Calculations with r2SCAN in GPAW 26.7.0 give the band gaps of the 6 crystals of space group Pm-3m that contain sulfur listed here. Before these calculations, the structures were relaxed with a different method, PBE. The column for mean atomic mass is derived from the formula rather than from the calculations.

| crystal | mean atomic mass (u) | band gap (eV) |
|---|---|---|
| K8SeS3 | 41 | 2.63 |
| Ca3GeS | 45 | 0.35 |
| BaCa3S | 58 | 0.00 |
| Y4PS3 | 60 | 0.00 |
| Ag8SeS3 | 87 | 0.00 |
| Li8SeS3 | 19 | 3.57 |

The mean atomic mass and the band gap broadly move in opposite directions: where the mean atomic mass is higher, the band gap is mostly smaller. Of the crystals listed, 3 contain selenium. Their mean band gap is 2.07 eV, while that of the others is 0.12 eV.